**The density of states near the Fermi level and work function of films with (11-20) faces**

Using LDA in GPAW, I worked out the density of states near the Fermi level and work function for 14 films with (11-20) faces, and these calculated values make up the table below. Prior to the calculations reported here, each structure was relaxed with PBE.

```
crystal	crystal structure	film	DOS within 0.2 eV of the Fermi level (states/eV per atom)	work function (eV)
Si3GeSn2C4(11-20)	P3m1	5.2 Å	0.275	4.826
Sb(11-20)	R-3m	4.4 Å	0.292	4.383
Bi(11-20)	R-3m	4.6 Å	0.320	4.080
Ge2PbC(11-20)	P-6m2	5.9 Å	0.367	4.249
SrAlGe(11-20)	P-6m2	6.5 Å	0.386	3.767
SnGeSiC(11-20)	P3m1	5.6 Å	0.391	5.123
AuPdSn2(11-20)	P-3m1	8.4 Å	0.534	4.770
PdTe(11-20)	NiAs type	10.5 Å	0.567	5.050
MoC(11-20)	WC type	5.8 Å	0.588	4.575
Al4AuPd(11-20)	R-3m	4.2 Å	0.630	4.708
ZnNiSe2(11-20)	R-3m	7.2 Å	0.726	4.990
TiMoC(11-20)	P3m1	7.5 Å	0.785	3.832
NbN(11-20)	WC type	4.4 Å	0.867	4.105
CoAg(11-20)	WC type	5.4 Å	1.392	4.615
```

The work function and the density of states near the Fermi level do not appear to be related in any obvious way here. Taking the 4 crystals that contain germanium on their own gives a mean density of states near the Fermi level of 0.355 states/eV per atom, while the rest of the table averages 0.670 states/eV per atom.